## Overview of substitution energy and distance to the site's neighbours in scandium-doped crystals that contain oxygen

The substitution energy and distance to the site's neighbours shown here for 7 scandium-doped crystals that contain oxygen come from PBE calculations run in the unnamed code.

```json
[
  {"crystal": "Y2O3", "crystal structure": "P-3m1", "defect": "Sc-doped, cell of 45 atoms", "substitution energy (eV)": 0.33, "mean distance to neighbours (Å)": 2.386},
  {"crystal": "HfGeO4", "crystal structure": "I4_1/a", "defect": "Sc-doped, cell of 24 atoms", "substitution energy (eV)": 2.61, "mean distance to neighbours (Å)": 2.241},
  {"crystal": "Ta3NbO8", "crystal structure": "P4/mmm", "defect": "Sc-doped, cell of 48 atoms", "substitution energy (eV)": -4.32, "mean distance to neighbours (Å)": 2.229},
  {"crystal": "TiMn2SnO6", "crystal structure": "R3", "defect": "Sc-doped, cell of 40 atoms", "substitution energy (eV)": -0.42, "mean distance to neighbours (Å)": 2.138},
  {"crystal": "BaZrO3", "crystal structure": "I4/mcm", "defect": "Sc-doped, cell of 30 atoms", "substitution energy (eV)": 2.39, "mean distance to neighbours (Å)": 2.126},
  {"crystal": "HfTi2WO8", "crystal structure": "Cmm2", "defect": "Sc-doped, cell of 24 atoms", "substitution energy (eV)": -1.59, "mean distance to neighbours (Å)": 2.122},
  {"crystal": "ZrHf3O8", "crystal structure": "Amm2", "defect": "Sc-doped, cell of 24 atoms", "substitution energy (eV)": 2.67, "mean distance to neighbours (Å)": 2.098}
]
```

No clear relation between distance to the site's neighbours and substitution energy can be seen in this table.